### Table of density and mean nearest-neighbour distance for crystals of four elements

The table lists the density and mean nearest-neighbour distance of 7 crystals of four elements, which we calculate with SevenNet-l3i5 in SevenNet. The formula alone gives the mean atomic mass, so this column is not a calculated result.

| crystal | mean atomic mass (u) | density (g/cm³) | mean nearest-neighbour distance (Å) |
|---|---|---|---|
| InCuSnO4 (Pmc2_1) | 51.6 | 6.52 | 2.045 |
| ZrTiSn2O6 (Amm2) | 47.3 | 5.39 | 2.001 |
| Ba2TiMoO6 (P4/mmm) | 51.4 | 6.20 | 2.184 |
| In3SbAsP (Cm) | 95.4 | 5.17 | 2.656 |
| NaLaZr2O6 (Pmm2) | 44.0 | 5.01 | 2.145 |
| Mg2Cd2TeSe3 (Pmm2) | 79.7 | 4.41 | 2.654 |
| ZrHf2TiO8 (P-42m) | 52.0 | 7.84 | 1.998 |

We see mean nearest-neighbour distance and density move in opposite directions in most rows: a crystal with a larger mean nearest-neighbour distance usually has a lower density. InCuSnO4 and ZrTiSn2O6 go against this tendency. The mean nearest-neighbour distance of InCuSnO4 is larger (2.045 Å against 2.001 Å), yet its density is higher (6.52 g/cm³ against 5.39 g/cm³). Mg2Cd2TeSe3 gives the lowest density we find in this table, 4.41 g/cm³, while ZrHf2TiO8 gives the highest density, 7.84 g/cm³. We split the table into the 3 crystals that contain titanium and the others. The mean density is 6.48 g/cm³ for the first group and 5.28 g/cm³ for the second. We find nearly the same mean nearest-neighbour distance for ZrTiSn2O6 and ZrHf2TiO8, 2.001 Å and 1.998 Å, while their values of density, 5.39 g/cm³ and 7.84 g/cm³, differ clearly.